Crystals of four elements compared by volume per atom, formation energy and net spin moment per atom

We calculated the volume per atom, formation energy and net spin moment per atom of 8 crystals of four elements with r2SCAN+rVV10, using VASP 6.6.1, and collect the values below.

| crystal | structure | volume per atom (Å³) | formation energy (eV/atom) | net moment per atom (μB) |
|---|---|---|---|---|
| LiYbRhSb | F-43m | 17.76 | −0.79 | 0.00 |
| VWSe2S2 | P3m1 | 19.17 | −0.70 | 0.16 |
| VCrSe2S2 | P3m1 | 18.27 | −0.76 | 0.16 |
| NiIClO8 | R3 | 13.52 | −0.28 | 0.18 |
| ZrCrCN | R3m | 10.87 | −0.97 | 0.68 |
| Cr2SBr2O | Pmm2 | 20.21 | −1.34 | 1.00 |
| Cr2SI2O | Pmm2 | 23.20 | −1.14 | 1.00 |
| Cr2SeI2O | Pmm2 | 24.35 | −0.97 | 1.00 |

As the formation energy grows, the net spin moment per atom tends to fall, though not in every case. NiIClO8 and LiYbRhSb go against this tendency. NiIClO8 has the higher formation energy (−0.28 eV/atom against −0.79 eV/atom), yet its net spin moment per atom, 0.18 μB, is larger than that of LiYbRhSb, 0.00 μB. The 5 crystals that contain chromium have a mean net spin moment per atom of 0.77 μB, the others one of 0.11 μB.